I ran PBE calculations in VASP for 6 point defects in crystals that contain scandium, and the table collects the resulting maximum gap near the Fermi level, change in volume per atom, distance to the site's neighbours and maximum atomic spin moment.

\begin{tabular}{lrrrrrr}
\hline
crystal & crystal structure & defect & max. gap near the Fermi level (eV) & change in volume (\%) & mean distance to neighbours (Å) & max. spin moment of an atom (μB) \\
\hline
YScGaN3 & P3m1 & C-doped, cell of 24 atoms & 0.32 & 0.99 & 2.2685 & 0.2 \\
ScAlO3 & Pnma & 4.17\% As & 2.19 & 5.43 & 2.4166 & 0.3 \\
LaSc2AlO6 & R3 & Sn-doped, cell of 40 atoms & 2.22 & 2.96 & 2.2694 & 0.3 \\
ScN & zinc blende & O-doped, cell of 32 atoms & 2.27 & -0.14 & 2.1442 & 0.0 \\
ScAl2InO6 & R3 & Zn-doped, cell of 40 atoms & 3.09 & -0.36 & 2.1487 & 0.1 \\
Sc2Si2O7 & C2/m & Ti-doped, cell of 33 atoms & 3.35 & -0.81 & 2.0901 & 0.8 \\
\hline
\end{tabular}

Of all the crystals in the table, Ti-doped Sc2Si2O7 has the largest maximum gap near the Fermi level, 3.35 eV. The smallest maximum gap near the Fermi level, 0.32 eV, belongs to C-doped YScGaN3. The change in volume per atom and the maximum gap near the Fermi level largely move against each other: the larger the one, the smaller the other, as a rule. ScAlO3 with 4.17% As and C-doped YScGaN3 break the pattern. With 5.43 %, ScAlO3 with 4.17% As has the larger change in volume per atom (against 0.99 % for C-doped YScGaN3), while its maximum gap near the Fermi level of 2.19 eV is larger than the 0.32 eV of C-doped YScGaN3.